## Calculated shear modulus, bulk modulus, transverse speed of sound and longitudinal speed of sound of crystals that contain lutetium

We computed the shear modulus, bulk modulus, transverse speed of sound and longitudinal speed of sound of 10 crystals that contain lutetium with MACE-MPA-0 in MACE 0.3.16. The values are listed below.

\begin{tabular}{lrrrr}
\hline
crystal & shear modulus (GPa) & bulk modulus (GPa) & transverse speed of sound (km/s) & longitudinal speed of sound (km/s) \\
\hline
LuSc5Ta2O14 (C2) & 81.6 & 148 & 3.632 & 6.44 \\
LuScO3 (R3) & 81.2 & 163 & 3.409 & 6.23 \\
LuAlGa2O6 (Cm) & 65.0 & 141 & 3.243 & 6.06 \\
LaLuAl2O6 (P-3m1) & 60.2 & 151 & 3.123 & 6.12 \\
LuYO3 (P-3m1) & 53.4 & 157 & 2.614 & 5.40 \\
LuAu (CsCl type) & 44.7 & 97 & 1.785 & 3.34 \\
LuPtBi (half-Heusler) & 31.6 & 105 & 1.552 & 3.35 \\
LuMg2 (cubic Laves) & 24.8 & 41 & 2.239 & 3.88 \\
Lu2HgS4 (spinel) & 20.6 & 60 & 1.788 & 3.69 \\
La6LuSc (Pmm2) & 12.9 & 32 & 1.429 & 2.80 \\
\hline
\end{tabular}

Looking down the table, one sees that the bulk modulus mostly follows the shear modulus: crystals with a higher shear modulus usually have a higher bulk modulus. The trend does not hold for LuSc5Ta2O14 and LuYO3. Although LuSc5Ta2O14 has the higher shear modulus of the two (81.6 GPa against 53.4 GPa), its bulk modulus is lower than that of LuYO3 (148 GPa against 157 GPa). The 5 crystals that contain oxygen have a mean bulk modulus of 152 GPa, compared with 67 GPa for the remaining crystals. The calculations do not establish that every crystal listed can be made, and some of them exist only on paper.